### Crystals with the half-Heusler structure compared by volume per atom and band gap

Below are 13 crystals with the half-Heusler structure with their volume per atom and band gap, all calculated with LDA using CP2K.

```
crystal,volume per atom (Å³),band gap (eV)
TiCoSb,16.07,1.16
ZrCoSb,17.85,1.09
ZrNiGe,15.94,0.77
CaMgSi,24.46,0.74
ZrNiSn,18.05,0.59
ScNiSb,17.72,0.32
YNiBi,21.00,0.26
FeNiSb,15.62,0.00
NiSnSb,20.05,0.00
MgNiBi,19.28,0.00
MgNiSb,17.82,0.00
MgAgP,18.22,0.00
MnNiSb,16.03,0.00
```

A near-equal volume per atom (18.05 Å³ against 18.22 Å³) does not give ZrNiSn and MgAgP a similar band gap. It is 0.59 eV for ZrNiSn and 0.00 eV for MgAgP. Across this table, volume per atom and band gap vary without a clear connection. The 3 crystals that contain zirconium have a mean band gap of 0.82 eV, the others one of 0.25 eV.